For 13 crystals with the half-Heusler structure, the table gives the band gap and lattice parameter a. These are calculated values, obtained with MS2 in GPAW. We include the mean atomic mass for reference. It comes from the chemical formula, not from the calculations.

\begin{tabular}{lrrr}
\hline
crystal & mean atomic mass (u) & band gap (eV) & a (Å) \\
\hline
HfGaAu & 148.4 & 0.578 & 6.19 \\
NbRhPb & 134.3 & 1.032 & 6.22 \\
TaFeSb & 119.5 & 0.891 & 5.88 \\
ZrGaAu & 119.3 & 0.662 & 6.24 \\
NbFeSb & 90.2 & 0.727 & 5.89 \\
ZrNiSn & 89.5 & 0.510 & 6.08 \\
NbRhGe & 89.5 & 0.829 & 5.92 \\
TiTaSi & 85.6 & 0.000 & 6.12 \\
TiPdGe & 75.6 & 0.673 & 5.90 \\
MgCuSn & 68.9 & 0.000 & 6.15 \\
ScRhS & 60.0 & 0.000 & 5.92 \\
LiMgSn & 50.0 & 0.000 & 6.36 \\
LiAlGe & 35.5 & 0.232 & 5.98 \\
\hline
\end{tabular}

There is a tendency for the band gap and the mean atomic mass to rise together: crystals with a larger band gap usually have a higher mean atomic mass. One exception: NbRhGe has a larger band gap than HfGaAu (0.829 eV against 0.578 eV), while its mean atomic mass is lower (89.5 u against 148.4 u). The 3 crystals that contain niobium have a mean band gap of 0.863 eV, the others one of 0.355 eV.